Computed density, mean nearest-neighbour distance and minimum direct gap across crystals of space group Pm that contain sulfur

This table covers 11 crystals of space group Pm that contain sulfur. Their density, mean nearest-neighbour distance and minimum direct gap come from r2SCAN calculations run in VASP. No calculation enters the mean atomic mass, which the formula alone fixes. Such calculations leave open whether all of these crystals can be made. A few exist only on paper.

```
crystal        mean atomic mass (u)  density (g/cm³)  mean nearest-neighbour distance (Å)  minimum direct gap (eV)
Zn2Pb2Se3S                      102             6.36                                 2.52                     1.49
Sn6Pb2Te2Se5S                   113             6.33                                 2.76                     1.11
Cd4SeS3                          78             4.93                                 2.56                     1.38
ZnCd3SeS3                        72             4.85                                 2.46                     1.64
Cd2Ag4GeSnS8                     69             4.82                                 2.40                     0.89
Zr3TiS2O6                        40             4.62                                 2.09                     2.06
Mg3Zn2CdS6                       42             3.20                                 2.39                     2.74
Zr2As3S12N                       45             2.95                                 2.10                     1.38
Mg3ZnSeS3                        39             2.87                                 2.41                     3.25
Zr2As3PS12                       46             2.83                                 2.16                     1.63
NaCuH2S2                         25             2.64                                 1.71                     1.95
```

As the minimum direct gap increases, the mean atomic mass mostly decreases. Zn2Pb2Se3S and Cd2Ag4GeSnS8 run against this tendency: Zn2Pb2Se3S has the larger minimum direct gap (1.49 eV against 0.89 eV), yet its mean atomic mass is higher, 102 u against 69 u. The comparison of ZnCd3SeS3 with Zr2As3S12N gives one more exception. Although ZnCd3SeS3 has the larger minimum direct gap (1.64 eV against 1.38 eV), its mean atomic mass is higher than that of Zr2As3S12N (72 u against 45 u).